Calculated Young's modulus and elastic constant C33 of crystals that contain tin

This table holds calculated Young's modulus and elastic constant C33 of 11 crystals that contain tin. Method: PBE, program: VASP 6.6.1.

| crystal | structure | Young's modulus (GPa) | C33 (GPa) |
|---|---|---|---|
| TaSn2BiO6 | R-3 | 92 | 86 |
| Sr3Zr2SnO9 | P4/mmm | 222 | 303 |
| TiGe2SnO6 | P4/mmm | 193 | 281 |
| TiSnPb2O6 | P4/mmm | 213 | 260 |
| NbGe2Sn | P-4m2 | 16 | 75 |
| MgSnS2 | P4/mmm | 86 | 131 |
| Li2SnF6 | P-31m | 86 | 110 |
| CaSnO3 | R-3 | 143 | 165 |
| SiSn | P-6m2 | 90 | 129 |
| SnPb2SeS2 | P3m1 | 56 | 54 |
| CeCuSnH | P-3m1 | 116 | 92 |

The Young's modulus and the elastic constant C33 tend to rise together: a higher Young's modulus mostly comes with a higher elastic constant C33. CeCuSnH does not fit this trend. Its Young's modulus is higher than that of MgSnS2 (116 GPa against 86 GPa), yet its elastic constant C33 is lower (92 GPa against 131 GPa). Sr3Zr2SnO9 has the highest Young's modulus in the table, 222 GPa, and NbGe2Sn the lowest, 16 GPa.